**Maximum atomic spin moment and gap between filled and empty levels across point defects in crystals that contain sulfur**

Calculated values of the maximum atomic spin moment and gap between filled and empty levels are reported here for 7 point defects in crystals that contain sulfur. All calculations used optB86b-vdW as implemented in VASP. The crystal structures had been relaxed beforehand with r2SCAN.

| crystal | crystal structure | defect | max. spin moment of an atom (μB) | gap between filled and empty levels (eV) |
|---|---|---|---|---|
| KLi2PS4 | I-42m | S-on-P antisite, cell of 32 atoms | 0.10 | 0.00 |
| BeAg2SiS4 | I-4 | Sb-doped, cell of 40 atoms | 0.11 | 0.00 |
| Cu2AgPS4 | Pmn2_1 | Pb-doped, cell of 32 atoms | 0.18 | 0.09 |
| BeCd3S4 | P-43m | Bi-doped, cell of 32 atoms | 0.26 | 0.00 |
| MgS | P3m1 | Mg vacancy (site 3 of 8), cell of 63 atoms | 0.35 | 0.31 |
| KAuS | Cmcm | Bi-doped, cell of 24 atoms | 0.41 | 0.16 |
| ZnS | wurtzite | Ir-doped, cell of 36 atoms | 1.61 | 0.45 |

As a rule, though not without exception, the crystals with a larger gap between filled and empty levels also show a larger maximum atomic spin moment. Pb-doped Cu2AgPS4 and Bi-doped BeCd3S4 run against this tendency. The gap between filled and empty levels of Pb-doped Cu2AgPS4 is larger (0.09 eV against 0.00 eV), yet its maximum atomic spin moment is smaller (0.18 μB against 0.26 μB).